**Calculated gap between filled and empty levels, maximum shift of a host atom and outward shift of the neighbours for point defects in crystals that contain silicon**

The table lists gap between filled and empty levels, maximum shift of a host atom and outward shift of the neighbours for 11 point defects in crystals that contain silicon, calculated with PBE in VASP.

```
crystal     crystal structure                                               defect  gap between filled and empty levels (eV)  max. shift of a host atom (Å)  mean outward shift of neighbours (Å)
Si5Sn3                  P-43m          Si vacancy (next to 4 Si), cell of 31 atoms                                     0.000                          0.533                                -0.533
SiGe2Sn                    Cm           Sn vacancy (site 3 of 3), cell of 23 atoms                                     0.000                          0.577                                -0.278
Si7Sn                   P-43m          Si vacancy (next to 4 Si), cell of 31 atoms                                     0.000                          0.528                                -0.262
Si2GeO6                    C2                  Si-on-Ge antisite, cell of 36 atoms                                     4.710                          0.167                                -0.124
Co3IrSi3Ge                 R3                         Ir vacancy, cell of 31 atoms                                     0.000                          0.193                                -0.099
Si2GeN4                    Pm            N vacancy (site 2 of 8), cell of 27 atoms                                     0.000                          0.388                                -0.086
Mg2SiO4                spinel                          O vacancy, cell of 27 atoms                                     2.374                          0.082                                -0.082
ZrPtSi                   Pnma                         Si vacancy, cell of 23 atoms                                     0.000                          0.135                                -0.054
RuSi                    P2_13                  Si-on-Ru antisite, cell of 32 atoms                                     0.000                          0.202                                -0.005
Si5PbC6                  P3m1            C vacancy (site 4 of 6), cell of 35 atoms                                     0.000                          0.179                                -0.001
Si2GeC3                  P3m1  C vacancy (next to 1 Ge and 3 Si), cell of 23 atoms                                     0.151                          0.154                                 0.049
```

Where the outward shift of the neighbours is larger, the maximum shift of a host atom is usually smaller. Counterexample: the Si-on-Ru antisite in RuSi, outward shift of the neighbours -0.005 Å, maximum shift of a host atom 0.202 Å, against the Si-on-Ge antisite in Si2GeO6, outward shift of the neighbours -0.124 Å, maximum shift of a host atom 0.167 Å. The outward shift of the neighbours is larger for the Si-on-Ru antisite in RuSi, the maximum shift of a host atom larger. The outward shift of the neighbours is largest for the C vacancy in Si2GeC3 at 0.049 Å and smallest for the Si vacancy in Si5Sn3 at -0.533 Å. For the remaining entries the mean outward shift of the neighbours is -0.050 Å, against -0.358 Å for the 3 that contain tin.